Table of degree of spin polarisation near the Fermi level, density of states near the Fermi level and maximum atomic spin moment: crystals that contain manganese

The table below lists the degree of spin polarisation near the Fermi level, density of states near the Fermi level and maximum atomic spin moment of 12 crystals that contain manganese. I calculated all values with rVV10 in VASP. Before these calculations, I relaxed the crystal structures with PBEsol.

```
crystal      structure  degree of spin polarisation (%)  DOS within 0.2 eV of the Fermi level (states/eV per atom)  max. spin moment of an atom (μB)
MnCoPd2           C2/m                            44.23                                                        1.0                             3.516
MnFe2Co           Cmmm                             0.51                                                        1.4                             2.179
MnAl2Ir         P4/mmm                            66.52                                                        0.5                             1.553
BaMnAu2         P4/mmm                            42.32                                                        0.6                             3.899
MnAlGe          P4/nmm                            55.67                                                        0.5                             1.729
MnAl2Ni         P4/mmm                            47.53                                                        0.5                             1.021
MnAl2Co         P4/mmm                            62.22                                                        0.6                             1.510
Mn2CdSi         P4/mmm                            34.03                                                        0.5                             2.190
MnFe2Ni2Pt3       Pmmm                            22.58                                                        0.9                             3.148
MnCoNi2           C2/m                             0.55                                                        1.4                             2.439
MnAl            P4/mmm                            37.58                                                        0.6                             2.193
MnFe2Co3Ni2       Pmmm                             3.10                                                        1.1                             2.768
```

The degree of spin polarisation near the Fermi level is highest for MnAl2Ir, with 66.52 %, and lowest for MnFe2Co, with 0.51 %. The degree of spin polarisation near the Fermi level and the density of states near the Fermi level tend to move in opposite directions: where the degree of spin polarisation near the Fermi level is higher, the density of states near the Fermi level is mostly lower.

Not every pair follows this. For MnAl2Co the degree of spin polarisation near the Fermi level is 62.22 % and for Mn2CdSi it is 34.03 %, so MnAl2Co has the higher degree of spin polarisation near the Fermi level, yet the density of states near the Fermi level of MnAl2Co, 0.6 states/eV per atom, is higher than that of Mn2CdSi, 0.5 states/eV per atom. Split into two groups, the table gives a mean degree of spin polarisation near the Fermi level of 8.73 % for the 3 crystals that contain iron and 43.41 % for all others.